### Calculated Fermi velocity and density of states near the Fermi level for crystals of two elements

For this part of the report we calculated the Fermi velocity and density of states near the Fermi level of 19 crystals of two elements using WC in FLEUR, and the results are collected in the table. Before these calculations, the crystal structures had been relaxed with PBEsol. The mean atomic mass in the table is not a calculated result, since it follows directly from the formula.

| crystal | mean Fermi velocity (×10⁵ m/s) | mean atomic mass (u) | DOS within 0.2 eV of the Fermi level (states/eV per atom) |
|---|---|---|---|
| Al3Ag (I4/mmm) | 13.35 | 47 | 0.33 |
| AlAg (NiAs type) | 8.93 | 67 | 0.31 |
| ZrAs (rock salt) | 7.36 | 83 | 0.50 |
| LuH2 (fluorite) | 7.17 | 59 | 0.19 |
| CuW3 (Cu3Au type) | 6.33 | 154 | 0.53 |
| Al3Ir (P-6m2) | 5.96 | 68 | 0.40 |
| ScAu2 (I4/mmm) | 5.75 | 146 | 0.35 |
| TaH2 (fluorite) | 5.46 | 61 | 0.36 |
| Hf2Pd (I4/mmm) | 4.79 | 154 | 0.60 |
| SrPb (Cmcm) | 4.49 | 147 | 0.44 |
| NiIr3 (P4/mmm) | 4.11 | 159 | 1.11 |
| FeCo (P4/nmm) | 3.64 | 57 | 0.82 |
| NbGa3 (I4/mmm) | 3.49 | 76 | 0.16 |
| ZrNi (Cmcm) | 3.16 | 75 | 0.67 |
| VRu (CsCl type) | 3.07 | 76 | 1.59 |
| YMg (CsCl type) | 3.00 | 57 | 1.26 |
| CrSe (NiAs type) | 2.85 | 65 | 0.88 |
| VGa2 (P6/mmm) | 2.81 | 63 | 0.72 |
| ScZn (Fd-3m) | 1.95 | 55 | 1.49 |

The Fermi velocity ranges from 1.95 ×10⁵ m/s for ScZn up to 13.35 ×10⁵ m/s for Al3Ag. When we compare the Fermi velocity with the density of states near the Fermi level, we see that a higher Fermi velocity usually comes with a lower density of states near the Fermi level.

ZrAs and NbGa3 depart from this pattern. The Fermi velocity is higher for ZrAs (7.36 ×10⁵ m/s) than for NbGa3 (3.49 ×10⁵ m/s), yet the density of states near the Fermi level of ZrAs, at 0.50 states/eV per atom, is higher than the 0.16 states/eV per atom found for NbGa3. For the 3 crystals in the table that contain aluminium, the mean Fermi velocity comes to 9.41 ×10⁵ m/s. For all the others it is 4.34 ×10⁵ m/s.